Values of mean nearest-neighbour distance and formation energy for 6 crystals of space group Pmm2 are given below. They were calculated with the unnamed plane-wave code at the PBE level. Mean atomic masses are given from the formula and are not calculation results.

| crystal | mean nearest-neighbour distance (Å) | formation energy (eV/atom) | mean atomic mass (u) |
|---|---|---|---|
| Ni2SiGe | 2.361 | -0.259 | 55 |
| BaSrTiPbO6 | 2.115 | -2.362 | 58 |
| HfTi2TaSi4 | 2.604 | -0.418 | 71 |
| Pd2SiGe | 2.516 | -0.325 | 78 |
| Hf5Ta3Si8 | 2.647 | -0.359 | 104 |
| Pt2SiGe | 2.530 | -0.372 | 123 |

Crystals with a higher mean atomic mass mostly have a larger mean nearest-neighbour distance as well. The tendency does not hold for BaSrTiPbO6 and Ni2SiGe. Here BaSrTiPbO6 has the higher mean atomic mass, 58 u against 55 u, but a smaller mean nearest-neighbour distance, 2.115 Å against 2.361 Å.